Table of mean nearest-neighbour distance, band gap and formation energy for crystals of space group P2_1/m that contain tin

The table lists the mean nearest-neighbour distance, band gap and formation energy of 11 crystals of space group P2_1/m that contain tin, as calculated with LDA in CP2K.

```
crystal,mean nearest-neighbour distance (Å),band gap (eV),formation energy (eV/atom)
ZnSnO2,2.021,0.8,-1.340
SnP2,2.302,0.0,0.091
MoSnSe4,2.590,0.0,-0.329
SiGeSn2,2.469,0.2,0.074
CdSnO2,2.097,0.4,-1.196
Ag3SnP7,2.290,0.3,-0.086
GeSnO4,1.903,1.5,-1.790
SiSn2N4,1.840,1.6,-0.427
CuAg2Sn,2.717,0.0,0.039
Ge2SnN4,1.839,1.7,-0.280
Si3Sn,2.397,0.0,0.148
```

For the 3 crystals that contain germanium, the band gap averages 1.1 eV. The remaining crystals average 0.4 eV. Crystals with a larger band gap tend to have a smaller mean nearest-neighbour distance. SiGeSn2 does not follow this tendency. Compared with SnP2, it has the larger band gap (0.2 eV against 0.0 eV), but the larger mean nearest-neighbour distance (2.469 Å against 2.302 Å).